# Calculated electron affinity, ionisation energy and band gap for films with (11-20) faces that contain arsenic

I ran PBE calculations in CP2K 2026.2 for 7 films with (11-20) faces that contain arsenic. The table gives their electron affinity, ionisation energy and band gap. The geometries come from an earlier relaxation with r2SCAN. That is not the method behind the values here.

| crystal | crystal structure | film | electron affinity (eV) | ionisation energy (eV) | band gap (eV) |
|---|---|---|---|---|---|
| Al3AsPN(11-20) | P3m1 | 5.5 Å | 4.640 | 5.31 | 0.7 |
| Al3SbAs2(11-20) | P3m1 | 4.1 Å | 3.570 | 5.43 | 1.9 |
| GaIn2Sb2As(11-20) | P3m1 | 6.6 Å | 4.418 | 4.70 | 0.3 |
| In2AsP(11-20) | R3m | 4.2 Å | 3.598 | 5.34 | 1.7 |
| SrAgAs(11-20) | P6_3/mmc | 4.4 Å | 3.128 | 3.77 | 0.6 |
| Ga4SbAsP2(11-20) | R3m | 6.1 Å | 4.722 | 5.00 | 0.3 |
| AlIn2SbAs2(11-20) | P3m1 | 8.6 Å | 3.859 | 4.85 | 1.0 |

Al3SbAs2(11-20) comes out with the highest ionisation energy, 5.43 eV. At the other end is SrAgAs(11-20), with 3.77 eV. Crystals with a higher ionisation energy mostly have a larger band gap as well. It is a tendency, not a strict rule.

Ga4SbAsP2(11-20) and SrAgAs(11-20) go against this. Ga4SbAsP2(11-20) has the higher ionisation energy, 5.00 eV against 3.77 eV. Yet its band gap is smaller, 0.3 eV against 0.6 eV. For the 3 crystals that contain phosphorus, I get a mean ionisation energy of 5.22 eV. The remaining ones give 4.69 eV.